**Tabulated band gaps for crystals that contain boron**

Here we turn to 12 crystals that contain boron. Their band gaps, as listed in the table, come from calculations with PBE+D3(BJ) performed in Quantum ESPRESSO 7.5. Geometries were taken from an earlier relaxation with PBE. Only the mean atomic mass is independent of the calculations. It is obtained from the formula of each crystal.

```
crystal          mean atomic mass (u)  band gap (eV)
B5SbP6 (Cm)                      30.1           0.00
AlB2N3 (Cmc2_1)                  15.1           4.15
Al2BN3 (Immm)                    17.8           2.30
InBSbP (R3m)                     69.6           0.49
AlB2N3 (Cm)                      15.1           1.12
AlB2N3 (I-4m2)                   15.1           3.21
Al3BAs4 (P-43m)                  48.9           0.54
AlB5P6 (Cm)                      22.2           0.99
Li4B2O5 (C2/c)                   11.8           4.96
GaBP2 (R3m)                      35.6           0.49
Na2Li2B2O5 (P1)                  14.7           4.09
AlBP2 (R3m)                      24.9           0.59
```

Broadly speaking, band gap and mean atomic mass move in opposite directions: the crystals whose band gap is larger mostly show a lower mean atomic mass. A comparison of Al3BAs4 with B5SbP6 runs the other way. With 0.54 eV against 0.00 eV, the band gap of Al3BAs4 is larger, while its mean atomic mass, 48.9 u against 30.1 u, is higher.